### Calculated band gaps for crystals that contain copper

For 10 crystals that contain copper, we calculated the band gaps with PBE0, running PySCF. Here is what came out. For the geometry, we relied on structures relaxed earlier with PBE. Unlike the other columns, the mean atomic mass comes straight from the formula rather than from the calculations.

```json
[
  {"crystal": "AlGaCu2O4", "structure": "P-3m1", "mean atomic mass (u)": 36.0, "band gap (eV)": 3.0},
  {"crystal": "TaCu3S4", "structure": "P-43m", "mean atomic mass (u)": 62.5, "band gap (eV)": 3.8},
  {"crystal": "CuAg2TeS3I", "structure": "Cm", "mean atomic mass (u)": 78.7, "band gap (eV)": 2.1},
  {"crystal": "CuAgBr2", "structure": "P-4m2", "mean atomic mass (u)": 82.8, "band gap (eV)": 2.0},
  {"crystal": "CuAgHgI4", "structure": "P222", "mean atomic mass (u)": 125.7, "band gap (eV)": 1.7},
  {"crystal": "CuCl", "structure": "wurtzite", "mean atomic mass (u)": 49.5, "band gap (eV)": 2.3},
  {"crystal": "Cu2HgI4", "structure": "P-42m", "mean atomic mass (u)": 119.3, "band gap (eV)": 1.7},
  {"crystal": "ScGaCu2O4", "structure": "P-3m1", "mean atomic mass (u)": 38.2, "band gap (eV)": 2.6},
  {"crystal": "CuAu2TeS3I", "structure": "Cm", "mean atomic mass (u)": 101.0, "band gap (eV)": 1.7},
  {"crystal": "BaCu2PI", "structure": "I4mm", "mean atomic mass (u)": 84.5, "band gap (eV)": 1.7}
]
```

Where the mean atomic mass is higher, the band gap is usually smaller. TaCu3S4 and ScGaCu2O4 go against this. The mean atomic mass of TaCu3S4 is higher (62.5 u versus 38.2 u), but its band gap, 3.8 eV, is larger than the 2.6 eV of ScGaCu2O4. The mean band gap is 1.8 eV among the 5 crystals that contain iodine and 2.7 eV among those that don't.